### Calculated maximum gap near the Fermi level and change in volume per atom of point defects in crystals that contain bismuth

For 15 point defects in crystals that contain bismuth, the table gives maximum gap near the Fermi level and change in volume per atom as calculated with r2SCAN+D3(BJ) in VASP 6.6.1.

| crystal | crystal structure | defect | max. gap near the Fermi level (eV) | change in volume (%) |
|---|---|---|---|---|
| Bi3SbTe6 | R3m | 16.7% As | 0.252 | -6.8 |
| Bi2Sb4Te9 | P-3m1 | 11.1% As | 0.254 | -4.6 |
| Bi2TeI | R-3m | 25% Pb, −1.6% biaxial strain in the (0001) plane | 0.356 | -3.4 |
| BiSbTeSe2 | R3m | 25% Ti | 0.557 | -2.2 |
| BiSb3Te6 | R3m | As-doped, cell of 30 atoms | 0.314 | -2.2 |
| AgBiSCl2 | Cmcm | Zr-doped, cell of 30 atoms | 1.356 | -1.7 |
| Bi2Sb2Te5Se | Cm | Sn-doped, cell of 30 atoms | 0.411 | -1.2 |
| Bi2Te2S | R-3m | Sb-doped, cell of 35 atoms | 0.428 | -1.2 |
| Bi3SbTe3Se3 | Cm | Pb-doped, cell of 30 atoms | 0.425 | -0.8 |
| BiSbSe3 | Pnma | 12.5% Sn | 0.809 | -0.3 |
| BiS2 | C2/m | Pb-doped, cell of 36 atoms | 1.227 | -0.2 |
| BiSbTe3 | R3m | 14.3% Pb | 0.495 | 0.0 |
| BiSI | Pnma | Hf-doped, cell of 24 atoms | 2.029 | 1.5 |
| CuBiSCl2 | Cmcm | 16.7% Zn | 0.556 | 2.3 |
| BiSCl | Pnma | 12.5% Sb | 0.992 | 4.4 |

As a rule, where the change in volume per atom is larger, the maximum gap near the Fermi level is larger too. Compare BiSbTe3 with 14.3% Pb with Zr-doped AgBiSCl2: change in volume per atom 0.0 % against -1.7 %, maximum gap near the Fermi level 0.495 eV against 1.356 eV. The change in volume per atom of BiSbTe3 with 14.3% Pb is larger, and still its maximum gap near the Fermi level is smaller. At 4.4 %, the change in volume per atom of BiSCl with 12.5% Sb is the largest in the table. At -6.8 %, that of Bi3SbTe6 with 16.7% As is the smallest. For the 9 crystals that contain tellurium, the mean change in volume per atom is -2.5 %. For the rest it is 1.0 %.